This table holds calculated values, not measured ones: the outward shift of the neighbours and defect formation energy of 15 point defects in crystals that contain phosphorus, obtained with SevenNet-l3i5+D3(BJ) in SevenNet.

| crystal | crystal structure | defect | mean outward shift of neighbours (Å) | defect formation energy (eV) |
|---|---|---|---|---|
| B6P | R-3m | P vacancy, cell of 27 atoms | 0.011 | 6.3 |
| Al2AsPO8 | P222 | As-on-Al antisite (site 2 of 2), cell of 24 atoms | 0.206 | 6.0 |
| Al4GaP5 | R3m | Al vacancy (site 3 of 4), cell of 29 atoms | -0.272 | 3.9 |
| Ga5InP6 | Cm | P vacancy (site 3 of 6), cell of 23 atoms | -0.103 | 2.8 |
| InP | zinc blende | In vacancy, cell of 31 atoms | -0.223 | 2.6 |
| AlIn3P4 | P-43m | Al-on-P antisite, cell of 32 atoms | 0.115 | 2.2 |
| In3As2P | P3m1 | In vacancy (next to 3 As and 1 P), cell of 23 atoms | -0.341 | 2.1 |
| AlIn4Sb2P3 | R3m | P vacancy (site 2 of 3), cell of 29 atoms | -0.429 | 2.1 |
| In3AsP2 | I-4m2 | As vacancy, cell of 29 atoms | -0.512 | 2.0 |
| Ga2In4As3P3 | Cm | As-on-Ga antisite (next to 1 As and 3 P), cell of 24 atoms | 0.040 | 1.6 |
| PI3 | R-3 | I vacancy, cell of 31 atoms | -0.489 | 1.5 |
| GaP | zinc blende | Ga-on-P antisite, cell of 32 atoms | 0.043 | 0.6 |
| Al4SbAs2P | Pm | As-on-P antisite, cell of 32 atoms | 0.077 | 0.2 |
| Ga6As5P | P3m1 | P-on-As antisite (site 1 of 5), cell of 36 atoms | -0.075 | -0.2 |
| Al4GaAs2P3 | R3m | P-on-As antisite (next to 1 Al and 3 Ga), cell of 30 atoms | -0.075 | -0.3 |

The outward shift of the neighbours ranges from -0.512 Å for the As vacancy in In3AsP2 to 0.206 Å for the As-on-Al antisite in Al2AsPO8. Knowing the outward shift of the neighbours of a crystal in this table tells me little about its defect formation energy. The defect energies assume that atoms are exchanged with the pure elements, and the defects carry no charge.